Calculated distance to the site's neighbours, change in volume per atom and density of states near the Fermi level of point defects in crystals that contain tantalum

The following table gives calculated values for the distance to the site's neighbours, change in volume per atom and density of states near the Fermi level of 8 point defects in crystals that contain tantalum. All values come from LDA calculations performed in SIESTA.

```
crystal	crystal structure	defect	mean distance to neighbours (Å)	change in volume (%)	DOS within 0.4 eV of the Fermi level (states/eV per atom)
Ta4NbC5	R-3m	8.33% W	2.1974	-0.42	0.33
ZrTaPb2O6	P4/mmm	8.33% N	1.9345	0.44	0.32
TaMoS4	P-6m2	6.25% As, −1.2% biaxial strain in the (0001) plane	2.6203	0.89	0.37
Ta2Mo2TeS7	Cm	14.3% As	2.6476	0.39	0.49
Ta	bcc	6.25% Y	2.9179	2.68	1.29
Ta2NbN3	P-62c	8.33% V	2.1113	-0.93	0.13
TaNb4N5	Amm2	10% C	2.2089	0.46	0.26
HfTaW2Se8	P-6m2	4.17% P	2.4938	-0.92	0.34
```

As a rule, those crystals whose density of states near the Fermi level is higher also have a distance to the site's neighbours that is larger. Not every crystal fits. Ta4NbC5 with 8.33% W has a higher density of states near the Fermi level than TaNb4N5 with 10% C (0.33 states/eV per atom against 0.26 states/eV per atom), but a smaller distance to the site's neighbours (2.1974 Å against 2.2089 Å). Averaged over the 3 crystals that contain niobium, the density of states near the Fermi level is 0.24 states/eV per atom. For the remaining crystals the average is 0.56 states/eV per atom.